## Calculated net spin moment per atom and density of states near the Fermi level of films that contain nickel

Listed below are 19 films that contain nickel with their net spin moment per atom and density of states near the Fermi level, as obtained from PBE calculations in VASP 6.6.1.

```
crystal           crystal structure                     film  net moment per atom (μB)  DOS within 0.2 eV of the Fermi level (states/eV per atom)
FeNiPt(100)                    Imm2                    6.7 Å                       1.4                                                      0.916
NiIr2(0001)                       –  13 Å, Ir at the surface                       0.2                                                      1.457
HfCo2Ni2As2(001)                  –   8 Å, Co at the surface                       0.4                                                      1.040
FeCoNi(100)                    Imm2                    3.7 Å                       1.8                                                      1.340
FeCoNi2(110)                   Pmm2                    4.1 Å                       1.5                                                      1.131
Ni2Pt(010)                   P2_1/m                    6.7 Å                       0.6                                                      1.649
Fe2CoNi(110)                 P4/mmm                    3.6 Å                       2.1                                                      1.321
Fe4Ni(010)                     Fmmm                    4.0 Å                       2.3                                                      1.192
CoNiB(110)                     Fmmm                    7.2 Å                       0.3                                                      0.991
Co3NiB2(110)                   Fmm2                    5.4 Å                       0.6                                                      1.084
MnNi(110)                    P4/mmm                   10.2 Å                       2.2                                                      0.666
NiPd(100)                      C2/m                   13.0 Å                       0.6                                                      1.627
Ni2Pd(10-10)              CdI2 type                    6.9 Å                       0.6                                                      1.659
Mn2Fe3Ni5(101)                    –  10 Å, Mn at the surface                       1.8                                                      0.748
Ni5Pt(100)                     Cmmm                    7.2 Å                       0.6                                                      1.724
Fe2Ni(10-10)                  P-3m1                   14.0 Å                       2.0                                                      1.105
Fe2Ni9Pt(0001)                P-3m1                   18.6 Å                       1.0                                                      1.145
FeNi(11-20)                    R-3m                    7.5 Å                       1.7                                                      1.115
MnNi2(110)                   I4/mmm                    3.7 Å                       1.7                                                      1.179
```

The density of states near the Fermi level is highest for Ni5Pt(100) (1.724 states/eV per atom) and lowest for MnNi(110) (0.666 states/eV per atom). A relation between density of states near the Fermi level and net spin moment per atom cannot be made out from these values. Although Co3NiB2(110) and Fe2Ni(10-10) are close in density of states near the Fermi level, at 1.084 states/eV per atom and 1.105 states/eV per atom, they differ clearly in net spin moment per atom, at 0.6 μB and 2.0 μB.